Below are 7 crystals that contain aluminium. Their band gaps were calculated using G0W0@PBE as implemented in VASP 6.6.1. Relaxation of the structures had been done with PBE ahead of these runs. The mean atomic mass is not a calculated result but follows from the formula.

| crystal | structure | band gap (eV) | mean atomic mass (u) |
|---|---|---|---|
| Ti2AlNi2P | R3m | 0.81 | 45.2 |
| Al4Sb2AsP | Pm | 1.28 | 57.2 |
| Al3GaSb2P2 | P-4m2 | 1.38 | 57.0 |
| Al2Ga2AsP3 | Cm | 2.06 | 45.2 |
| LiAlO2 | P3m1 | 4.32 | 16.5 |
| AlGa3O6 | Cm | 4.40 | 33.2 |
| ScAlGaInO6 | R3 | 4.77 | 35.2 |

The mean atomic mass generally runs against the band gap: where one is larger, the other is usually lower. Not every pair fits. ScAlGaInO6 has a band gap of 4.77 eV and LiAlO2 one of 4.32 eV, yet the mean atomic mass of ScAlGaInO6 (35.2 u) is higher than that of LiAlO2 (16.5 u). The largest band gap belongs to ScAlGaInO6 (4.77 eV), the smallest band gap to Ti2AlNi2P (0.81 eV).